## Results for crystals of space group P-6m2: maximum zone-centre phonon frequency without LO shift and volume per atom

Listed below are the maximum zone-centre phonon frequency without LO shift and volume per atom of 9 crystals of space group P-6m2, each computed at the rev-vdW-DF2 level with CP2K 2026.2.

```
crystal	max. phonon at Γ, no LO shift (cm⁻¹)	volume per atom (Å³)
ZrTaNb2N4	641	11.0
ScNbBr2N2	714	18.2
TiSiC2	787	11.5
BaLiSb	340	32.0
Ca3Te2Se	258	30.4
WMoS4	465	17.9
BN	1357	8.9
NbWTe4	251	27.1
SrAlGe	344	25.6
```

Of the crystals in the table, BaLiSb had the largest volume per atom (32.0 Å³) and BN the smallest volume per atom (8.9 Å³). On the whole, the volume per atom and the maximum zone-centre phonon frequency without LO shift moved in opposite directions: crystals whose volume per atom was larger mostly had a lower maximum zone-centre phonon frequency without LO shift. For BaLiSb and NbWTe4, the relation was reversed: BaLiSb had the larger volume per atom (32.0 Å³, compared with 27.1 Å³), yet its maximum zone-centre phonon frequency without LO shift (340 cm⁻¹) was higher than that of NbWTe4 (251 cm⁻¹). A mean volume per atom of 12.7 Å³ was found for the 3 crystals that contain nitrogen, against 24.1 Å³ for the others.